Young's modulus and longitudinal speed of sound of crystals that contain germanium

For 9 crystals that contain germanium, the Young's modulus and longitudinal speed of sound were calculated with SevenNet-0 in SevenNet and collected in the table below.

```
crystal          structure  Young's modulus (GPa)  longitudinal speed of sound (km/s)
SiGeSn2O8               Pm                    265                               7.606
LuTaSiGeO8           I-4m2                    207                               6.498
ZrGeO4              P4/nbm                    191                               7.347
Co2Ni2Si3Ge             Pm                    122                               5.920
Li8GePbO8             Amm2                     90                               5.345
TiPtGe        half-Heusler                     62                               4.173
MgGeAs2              I-42d                     40                               4.127
SiGe6Pb               Amm2                     31                               3.380
Ag2HgGeSe2S2          Fmm2                     28                               3.191
```

- In most pairs of crystals, the one with the higher Young's modulus also had the higher longitudinal speed of sound.
- An example that did not follow was LuTaSiGeO8 against ZrGeO4. The Young's modulus was 207 GPa for LuTaSiGeO8 and 191 GPa for ZrGeO4, yet the longitudinal speed of sound of LuTaSiGeO8 (6.498 km/s) was lower than that of ZrGeO4 (7.347 km/s).
- The highest Young's modulus in the table belonged to SiGeSn2O8 (265 GPa), the lowest to Ag2HgGeSe2S2 (28 GPa).